Calculations with r2SCAN, performed in VASP, provide the volume per atom, density of states near the Fermi level and formation energy of the 9 crystals that contain boron tabulated below.

```json
[
  {"crystal": "V3B2 (P4/mbm)", "volume per atom (Å³)": 9.80, "DOS within 0.2 eV of the Fermi level (states/eV per atom)": 0.331, "formation energy (eV/atom)": -0.7911},
  {"crystal": "OsRe2B2 (P4/mbm)", "volume per atom (Å³)": 10.99, "DOS within 0.2 eV of the Fermi level (states/eV per atom)": 0.523, "formation energy (eV/atom)": -0.0524},
  {"crystal": "Nb6BC3 (Amm2)", "volume per atom (Å³)": 12.22, "DOS within 0.2 eV of the Fermi level (states/eV per atom)": 0.398, "formation energy (eV/atom)": -0.3807},
  {"crystal": "Hf4TiB5 (Immm)", "volume per atom (Å³)": 13.58, "DOS within 0.2 eV of the Fermi level (states/eV per atom)": 0.536, "formation energy (eV/atom)": -0.4355},
  {"crystal": "ScBP2 (P-3m1)", "volume per atom (Å³)": 15.14, "DOS within 0.2 eV of the Fermi level (states/eV per atom)": 0.239, "formation energy (eV/atom)": -0.4722},
  {"crystal": "KAu2BN2 (I4/mmm)", "volume per atom (Å³)": 15.52, "DOS within 0.2 eV of the Fermi level (states/eV per atom)": 0.311, "formation energy (eV/atom)": 0.3203},
  {"crystal": "In3BP2N2 (P-4m2)", "volume per atom (Å³)": 16.78, "DOS within 0.2 eV of the Fermi level (states/eV per atom)": 0.095, "formation energy (eV/atom)": -0.0482},
  {"crystal": "BaPt2B2 (I4/mmm)", "volume per atom (Å³)": 17.76, "DOS within 0.2 eV of the Fermi level (states/eV per atom)": 0.269, "formation energy (eV/atom)": -0.4288},
  {"crystal": "In3B2Sb3As2 (R3m)", "volume per atom (Å³)": 26.26, "DOS within 0.2 eV of the Fermi level (states/eV per atom)": 0.195, "formation energy (eV/atom)": 0.3859}
]
```

The data suggest an inverse link between volume per atom and density of states near the Fermi level, in the sense that a lower density of states near the Fermi level is mostly found together with a larger volume per atom. Against this tendency, Hf4TiB5 has a larger volume per atom than V3B2 (13.58 Å³ and 9.80 Å³) but a higher density of states near the Fermi level (0.536 states/eV per atom and 0.331 states/eV per atom). Of all crystals listed, Hf4TiB5 shows the highest density of states near the Fermi level (0.536 states/eV per atom). At the other end of the range stands In3BP2N2, with 0.095 states/eV per atom.